Change in volume per atom and distance to the site's neighbours for a set of point defects in crystals that contain germanium

In the following table, 20 point defects in crystals that contain germanium are compared by their change in volume per atom and distance to the site's neighbours, each value calculated with PET-OMat-S in UPET.

```
crystal     crystal structure                                                                defect  change in volume (%)  mean distance to neighbours (Å)
Sr2TiGeO6               Fm-3m                                            Cl-doped, cell of 40 atoms                   8.4                           2.4919
Si2Ge3SnN8               Imm2                                            Bi-doped, cell of 28 atoms                   6.2                           2.2111
Si2GeSn3N8                 C2                                            In-doped, cell of 28 atoms                   4.4                           2.1172
Si7Ge                    C2/m                                                              3.57% In                   2.0                           2.5625
NiPd2RuGe2              P-4m2                                            Au-doped, cell of 24 atoms                   1.1                           2.9493
GeO2                 I4_1/amd                                            Ga-doped, cell of 30 atoms                   1.1                           1.9736
SiGe                     R-3m                      12.5% Al, −1% biaxial strain in the (0001) plane                   1.1                           2.4177
Pt2SiGe                    Pm                                            Au-doped, cell of 32 atoms                   0.9                           2.7688
Si2Ge                    P3m1                                            Ga-doped, cell of 24 atoms                   0.9                           2.4268
Si2Ge3Sn2C                 Pm                                                                25% Sb                   0.8                           2.3535
Si3GeO8                  C2/m                                                               4.17% N                   0.5                           1.8428
SiGe3                    P3m1                                            Mn-doped, cell of 36 atoms                   0.5                           2.4463
W3MoSi7Ge                Amm2                                            Ti-doped, cell of 24 atoms                   0.3                           2.6298
CoNiGe2                Pmc2_1                       12.5% Fe, +2% biaxial strain in the (100) plane                  -0.1                           2.5823
Cu2GeO4              I4_1/amd                                            Ga-doped, cell of 28 atoms                  -0.1                           1.8843
La3ScGe3                P-6m2                                            Mg-doped, cell of 28 atoms                  -0.2                           2.6811
Ge3Sn                     R3m  Si-doped, +0.5% biaxial strain in the (0001) plane, cell of 28 atoms                  -0.3                           2.4747
Sr2Ni2SiGe               Pmm2                                            As-doped, cell of 24 atoms                  -0.4                           2.3843
PdPtSiGe               Pmn2_1                                                                25% Ga                  -0.4                           2.6984
Si3Ge2                   C2/m                                                               5.56% B                  -2.9                           2.0990
```

Among these crystals, the largest change in volume per atom belongs to Cl-doped Sr2TiGeO6 (8.4 %) and the smallest change in volume per atom to Si3Ge2 with 5.56% B (-2.9 %). Comparing distance to the site's neighbours with change in volume per atom across the table reveals no clear pattern. Close in distance to the site's neighbours (2.1172 Å and 2.0990 Å), the crystals In-doped Si2GeSn3N8 and Si3Ge2 with 5.56% B are far apart in change in volume per atom, at 4.4 % and -2.9 %.